Results for films with (110) faces: ionisation energy, electron affinity and band gap

Using GPAW 26.7.0 at the PW91 level, I obtained the ionisation energy, electron affinity and band gap of 9 films with (110) faces, as listed below. All structures were first relaxed with PBEsol, and I used them as they were.

```
crystal        crystal structure                     film  ionisation energy (eV)  electron affinity (eV)  band gap (eV)
BN(110)              zinc blende                    5.1 Å                   6.548                     3.9          2.603
HfTiO4(110)               I4_1md                    7.1 Å                   7.691                     5.2          2.458
BiVO4(110)              I4_1/amd                    7.7 Å                   7.428                     5.3          2.114
Be3Te2Se(110)                  –  12 Å, Se at the surface                   5.246                     3.6          1.675
CdS(110)             zinc blende                   10.4 Å                   5.987                     4.4          1.579
BaTe(110)                      –  10 Å, Ba at the surface                   4.058                     2.5          1.524
Be3Te2O(110)                   –   12 Å, O at the surface                   4.582                     3.9          0.684
K3Sb(110)                  Fm-3m                   11.9 Å                   2.661                     2.3          0.406
In2BiP(110)                    –   8 Å, Bi at the surface                   3.619                     3.5          0.150
```

Crystals with a higher ionisation energy mostly have a larger electron affinity as well. One counterexample is BN(110) compared with CdS(110). Its ionisation energy is higher (6.548 eV versus 5.987 eV), while its electron affinity is smaller (3.9 eV versus 4.4 eV).